Below we give the band gaps for 7 crystals of space group P4/nmm, as calculated with LDA in Elk. We relax all crystal structures with PBEsol before these calculations. We derive the mean atomic mass from each formula, independently of the calculations.

| crystal | band gap (eV) | mean atomic mass (u) |
|---|---|---|
| BaClF | 5.10 | 63.93 |
| BaBrF | 4.57 | 78.74 |
| BaIF | 3.69 | 94.41 |
| PbClF | 3.24 | 87.22 |
| ZrSO | 0.60 | 46.43 |
| ZrPbS | 0.00 | 110.16 |
| TiAl | 0.00 | 37.42 |

The entries do not reveal a consistent dependence of the band gap on the mean atomic mass.

The band gaps here follow LDA, which usually gives smaller values than measurement.